Maximum gap near the Fermi level and distance to the site's neighbours of point defects in crystals that contain nitrogen

Below are 11 point defects in crystals that contain nitrogen. For each one, the table shows the maximum gap near the Fermi level and distance to the site's neighbours that come out of our LDA calculations in CP2K.

```
crystal     crystal structure                                           defect  max. gap near the Fermi level (eV)  mean distance to neighbours (Å)
AlIn2N3                 P-3m1                                         6.25% Sn                                 0.4                            2.241
Sc2Al2InN5                R3m                                            20% O                                 1.3                            2.200
Si3Ge3N8                  P-6                       Sb-doped, cell of 28 atoms                                 1.5                            2.038
BN                          –                Se-doped, sheet, cell of 32 atoms                                 2.9                            2.028
InAlN2                   P3m1                        C-doped, cell of 36 atoms                                 1.2                            2.023
AlN                  wurtzite                                            25% O                                 2.6                            1.968
ScAlGa2N4               P-42m                       Ge-doped, cell of 32 atoms                                 2.6                            1.870
As2PN5                     Cm                                         12.5% Ge                                 2.0                            1.796
AlBN2                    C222  12.5% Si, +3% biaxial strain in the (110) plane                                 2.5                            1.762
Al2B3N5                    Cm                                          6.67% C                                 2.0                            1.536
Ca3BN3                 P4/mmm                        C-doped, cell of 28 atoms                                 1.2                            1.414
```

- Se-doped BN has the largest maximum gap near the Fermi level in the table, 2.9 eV, and AlIn2N3 with 6.25% Sn has the smallest, 0.4 eV.
- In this table, maximum gap near the Fermi level and distance to the site's neighbours don't track each other in any clear way.
- Averaging the maximum gap near the Fermi level over the 3 crystals that contain indium gives 1.0 eV. Over the remaining crystals it gives 2.2 eV.